Listed are 15 crystals that contain tin with their bulk modulus, density and volume per atom, all calculated with r2SCAN as implemented in the unnamed plane-wave code.

| crystal | bulk modulus (GPa) | density (g/cm³) | volume per atom (Å³) |
|---|---|---|---|
| Si2GeSnO8 (P2/m) | 270.68 | 5.7 | 9.2 |
| ZrGe2SnO8 (P-1) | 249.02 | 6.7 | 10.0 |
| ZnSnO3 (P2/c) | 125.55 | 6.9 | 11.1 |
| Mg2SnO4 (spinel) | 157.97 | 4.9 | 11.2 |
| SnO2 (P4_2/mnm) | 207.27 | 6.9 | 12.1 |
| ZnSnO3 (C2/m) | 139.19 | 6.3 | 12.2 |
| V6GeSn (Pm-3) | 183.50 | 7.3 | 14.2 |
| Ba2SnPbO6 (Fm-3m) | 124.63 | 7.7 | 14.9 |
| Sn3N4 (P6_3/m) | 125.96 | 5.9 | 16.6 |
| Al7Sn (P4/mmm) | 77.53 | 3.7 | 17.4 |
| Ag2Au6Sn (Imm2) | 123.39 | 15.5 | 18.1 |
| Si7Ge4Sn (Cm) | 81.70 | 3.8 | 22.0 |
| SnAs (rock salt) | 72.55 | 6.8 | 23.7 |
| Si2Ge4SnPb (Cm) | 62.26 | 5.5 | 25.3 |
| GeSn2Te4 (C2/m) | 37.37 | 6.2 | 31.5 |

Crystals with a higher bulk modulus mostly have a smaller volume per atom, though not without exception. V6GeSn and ZnSnO3 (P2/c) go against this tendency: V6GeSn has the higher bulk modulus (183.50 GPa against 125.55 GPa), yet its volume per atom is larger (14.2 Å³ against 11.1 Å³).